Calculated net spin moment per atom and density of states near the Fermi level of crystals of space group P4/mmm that contain iridium

Calculated values of the net spin moment per atom and density of states near the Fermi level are presented for 11 crystals of space group P4/mmm that contain iridium. The calculations were carried out with GPAW at the PBEsol level.

```json
[
  {"crystal": "Mn2AuIr", "net moment per atom (μB)": 1.67, "DOS within 0.2 eV of the Fermi level (states/eV per atom)": 1.114},
  {"crystal": "Al3Co2Ir", "net moment per atom (μB)": 0.04, "DOS within 0.2 eV of the Fermi level (states/eV per atom)": 0.398},
  {"crystal": "Ga3Co2Ir", "net moment per atom (μB)": 0.09, "DOS within 0.2 eV of the Fermi level (states/eV per atom)": 0.414},
  {"crystal": "MnGa2Ir", "net moment per atom (μB)": 0.56, "DOS within 0.2 eV of the Fermi level (states/eV per atom)": 0.370},
  {"crystal": "Co2NiPt4Ir", "net moment per atom (μB)": 0.54, "DOS within 0.2 eV of the Fermi level (states/eV per atom)": 1.557},
  {"crystal": "Al4Co2NiIr", "net moment per atom (μB)": 0.10, "DOS within 0.2 eV of the Fermi level (states/eV per atom)": 0.420},
  {"crystal": "AlFe2Ir", "net moment per atom (μB)": 1.01, "DOS within 0.2 eV of the Fermi level (states/eV per atom)": 1.088},
  {"crystal": "Co2AgIr", "net moment per atom (μB)": 1.13, "DOS within 0.2 eV of the Fermi level (states/eV per atom)": 1.183},
  {"crystal": "Al2CoIr", "net moment per atom (μB)": 0.05, "DOS within 0.2 eV of the Fermi level (states/eV per atom)": 0.324},
  {"crystal": "Co2NiCu4Ir", "net moment per atom (μB)": 0.53, "DOS within 0.2 eV of the Fermi level (states/eV per atom)": 0.972},
  {"crystal": "Ir2Pb2O5", "net moment per atom (μB)": 0.17, "DOS within 0.2 eV of the Fermi level (states/eV per atom)": 0.663}
]
```

On the whole, the data show a positive tendency, with a higher density of states near the Fermi level mostly found alongside a larger net spin moment per atom. MnGa2Ir and Al4Co2NiIr run counter to this tendency. The net spin moment per atom of MnGa2Ir (0.56 μB) exceeds that of Al4Co2NiIr (0.10 μB), whereas the density of states near the Fermi level of MnGa2Ir (0.370 states/eV per atom) is lower than that of Al4Co2NiIr (0.420 states/eV per atom). The mean net spin moment per atom is 0.35 μB for the 7 crystals that contain cobalt and 0.85 μB for all others.

It should be borne in mind that such calculations cannot show whether every crystal considered here can be made, and some are purely hypothetical.